**Calculated work function and mean nearest-neighbour distance of films with (001) faces**

This table covers 8 films with (001) faces. Their work function and mean nearest-neighbour distance were obtained from calculations with optB88-vdW in CP2K 2026.2.

```
crystal          crystal structure                     film  work function (eV)  mean nearest-neighbour distance (Å)
Al2CuAgPt(001)                   –   9 Å, Pt at the surface                4.77                                2.512
Al2CuAgAu(001)                   –   9 Å, Au at the surface                4.56                                2.553
Ta4Nb2V3C9(001)                  –  14 Å, Nb at the surface                4.03                                2.132
RuO2(001)                   rutile                    4.6 Å                4.74                                1.885
Ge5Te2O8(001)                    –   9 Å, Te at the surface                5.76                                1.925
TaC(001)                 rock salt                    9.0 Å                3.85                                2.137
Al2NiCuAg(001)                   –   9 Å, Ni at the surface                4.73                                2.413
Ni3PtSi4(001)                    –  11 Å, Pt at the surface                4.93                                2.300
```

No consistent trend connects the mean nearest-neighbour distance with the work function in this table. Among the crystals listed, Ge5Te2O8(001) has the largest work function, at 5.76 eV, and TaC(001) the smallest work function, at 3.85 eV.